**Distance to the site's neighbours, maximum gap near the Fermi level and change in volume per atom across arsenic-doped crystals**

Using PBE as implemented in GPAW, we obtain the distance to the site's neighbours, maximum gap near the Fermi level and change in volume per atom of 10 arsenic-doped crystals, shown in the table.

| crystal | crystal structure | defect | mean distance to neighbours (Å) | max. gap near the Fermi level (eV) | change in volume (%) |
|---|---|---|---|---|---|
| SiC7 | P-42m | As-doped, −1% biaxial strain in the (001) plane, cell of 32 atoms | 1.81 | 2.397 | 0.803 |
| ZnBeS2 | P3m1 | As-doped, −3% biaxial strain in the (0001) plane, cell of 36 atoms | 2.26 | 2.661 | 0.687 |
| Si2N2O | Cmc2_1 | As-doped, cell of 30 atoms | 2.30 | 2.780 | 2.738 |
| GeC | zinc blende | As-doped, cell of 32 atoms | 2.34 | 0.943 | 4.377 |
| Zn2TeSe | P-4m2 | As-doped, cell of 32 atoms | 2.42 | 0.860 | -1.615 |
| Si7Ge | Amm2 | As-doped, cell of 32 atoms | 2.45 | 0.369 | -0.341 |
| AlP | zinc blende | As-doped, cell of 32 atoms | 2.46 | 1.547 | 0.733 |
| TaCu3S4 | P-43m | As-doped, cell of 32 atoms | 2.47 | 1.702 | 0.664 |
| Si2Ge | P-3m1 | As-doped, cell of 24 atoms | 2.48 | 0.381 | -0.196 |
| ZnCdTeSe | R3m | As-doped, cell of 28 atoms | 2.55 | 0.657 | -0.117 |

The data show a broad trend in which the maximum gap near the Fermi level is larger where the change in volume per atom is larger. As-doped GeC departs from this trend: its change in volume per atom is larger than that of As-doped ZnBeS2 (4.377 % against 0.687 %), yet its maximum gap near the Fermi level is smaller (0.943 eV against 2.661 eV). The change in volume per atom ranges from -1.615 % for As-doped Zn2TeSe to 4.377 % for As-doped GeC.